Computed elastic constant C11 and density for crystals of three elements

We calculated the elastic constant C11 and density of 13 crystals of three elements with PET-OMAD-S+D3(BJ) as implemented in UPET, and the table that follows reports the values obtained. The mean atomic mass in the table is not a result of the calculations but follows directly from the chemical formula.

```
crystal          structure  C11 (GPa)  density (g/cm³)  mean atomic mass (u)
Cd3Te2S               P3m1       72.8              5.8                104.08
AlIn2Sb3              P3m1       82.2              5.5                103.65
GaAlSb2              P-4m2       98.2              5.1                 85.06
Mg5TeSe4              I4/m      131.6              4.6                 56.50
Al5As2P3             I-4m2      142.2              3.0                 37.77
Be2TeS               P-4m2      173.1              4.2                 44.42
HfRhAs        half-Heusler      233.7             11.2                118.77
SiGe5N8                I-4      277.3              5.5                 35.95
GaAlN2               P-4m2      368.9              4.8                 31.18
ZrSi5C6               P31m      370.7              3.8                 25.31
CaTiO3    cubic perovskite      376.8              4.1                 27.19
TiSi3C4                R3m      396.8              3.5                 22.52
Si3GeO8                R-3      559.3              5.2                 23.74
```

A general tendency emerges from the data, in that a lower mean atomic mass is usually found in crystals with a higher elastic constant C11. One pair that departs from this trend is HfRhAs and GaAlSb2. Although the elastic constant C11 of HfRhAs is higher (233.7 GPa compared with 98.2 GPa), its mean atomic mass of 118.77 u is higher than the 85.06 u found for GaAlSb2.